### Table of band gap and effective electron mass for crystals of three elements

The table lists the band gap and effective electron mass of 8 crystals of three elements, calculated with r2SCAN in Quantum ESPRESSO. The crystal structures had been relaxed with PBEsol beforehand.

```
crystal               band gap (eV)  electron mass (mₑ)
LaYCl6 (P-6)                    4.8                1.15
Mg2RuH6 (Fm-3m)                 3.5                0.71
SrTiO3 (R3m)                    2.5                0.66
LaAlO3 (R-3c)                   4.6                0.62
MgMoN2 (P6_3/mmc)               0.8                0.59
Sr3PCl3 (Pm-3m)                 1.9                0.43
VCoSi (half-Heusler)            0.8                0.38
Na3ClO (Pm-3m)                  2.7                0.38
```

Crystals with a larger band gap mostly have a larger effective electron mass as well. Compare Na3ClO with MgMoN2: the band gap is 2.7 eV and 0.8 eV, so Na3ClO has the larger band gap. The effective electron mass of Na3ClO (0.38 mₑ) is nevertheless smaller than that of MgMoN2 (0.59 mₑ).